Calculated maximum atomic spin moment and band gap on the k-point mesh are given here for 14 crystals that contain iron. The method is r2SCAN, and the program is VASP 6.6.1. Relaxation of the structures was done separately, with PBE+U. Zero stands for any gap under 0.1 eV. Mean atomic masses come from the chemical formula alone.

```
crystal     structure  max. spin moment of an atom (μB)  mean atomic mass (u)  gap on the k-point mesh (eV)
FePtGe2O6        Cmmm                               3.6                    49                           0.0
TiFeO2F2         C2/c                               3.6                    29                           0.8
Rb2MgFeF6        R-3m                               3.7                    37                           1.0
Sr2FeSn2O7    P-42_1m                               3.8                    48                           0.1
FeHgF4         I4/mcm                               3.8                    55                           0.0
FeAu2F8        P2_1/c                               3.9                    55                           0.0
Li4FeAgO4        Aea2                               4.0                    26                           2.0
Fe4SiO8           P-1                               4.1                    29                           1.4
Mg2VFe3O8        C2/m                               4.1                    28                           0.2
Na3FeP2O8        C2/c                               4.2                    22                           1.9
Cs5Mn2FeO6      I-42d                               4.2                    66                           0.8
K3FeSi2O7    P6_3/mmc                               4.2                    26                           1.7
Cs2MnFeF8      P2_1/c                               4.3                    44                           1.1
Ba4MnFeO6          Cc                               4.3                    63                           0.8
```

Where the mean atomic mass is higher, the band gap on the k-point mesh is usually smaller. Compare Cs5Mn2FeO6 with FePtGe2O6. The mean atomic mass of Cs5Mn2FeO6 is higher: 66 u against 49 u. The band gap on the k-point mesh of Cs5Mn2FeO6 is larger: 0.8 eV against 0.0 eV.